Table of shear modulus and Debye temperature for crystals of space group C2 that contain oxygen

For 11 crystals of space group C2 that contain oxygen I give here the shear modulus and Debye temperature. The values come from my own calculations with PBE, run in the unnamed code.

```
crystal     shear modulus (GPa)  elastic Debye temperature (K)
ScGaSi2O7                  68.7                            632
ScInSi2O7                  65.2                            579
LaScSi2O7                  55.5                            523
Sc2TaNbO8                  54.0                            446
Mg2Zn3CdO6                 37.5                            397
Sc4Se2SO3                  34.1                            376
Si2GeSnO8                  22.8                            341
Ge2SnO6                    16.9                            264
Hf3GeO8                    15.7                            231
Zr2GeO6                    11.1                            223
SrAg4PbO4                  10.9                            158
```

Sorted by shear modulus, the crystals stand in exactly the same order as sorted by Debye temperature, without exception. I compared the 5 crystals that contain scandium with the remainder. Their mean Debye temperature is 511 K, that of the others 269 K.